The effective hole mass and band gap shown for these 8 crystals of three elements come from PBEsol calculations run in CP2K. Structural relaxation preceded these calculations and used HSE06.

| crystal | structure | hole mass (mₑ) | band gap (eV) |
|---|---|---|---|
| MgZn2P2 | P-3m1 | 0.265 | 0.328 |
| Ge3Sn3N8 | Imm2 | 0.770 | 0.697 |
| SrPbO2 | P-3m1 | 0.643 | 0.733 |
| Si3Sn3N8 | Imm2 | 0.742 | 1.672 |
| K7LiO4 | P-43m | 3.901 | 1.929 |
| Ba3MoO6 | C2/m | 1.823 | 1.953 |
| Ba2Sn3O8 | C2/m | 2.180 | 2.165 |
| Mg2V2O7 | C2/m | 2.285 | 2.665 |

A larger band gap mostly goes with a larger effective hole mass. Ba2Sn3O8 has a larger band gap than K7LiO4 (2.165 eV against 1.929 eV). Its effective hole mass, at 2.180 mₑ, is nevertheless smaller than the 3.901 mₑ of K7LiO4. Crystals that contain oxygen, 5 in number, average 2.166 mₑ in effective hole mass. The remaining ones average 0.592 mₑ. With almost equal band gap, 1.929 eV for K7LiO4 and 1.953 eV for Ba3MoO6, the two differ clearly in effective hole mass: 3.901 mₑ against 1.823 mₑ.

PBEsol usually gives band gaps below the measured values.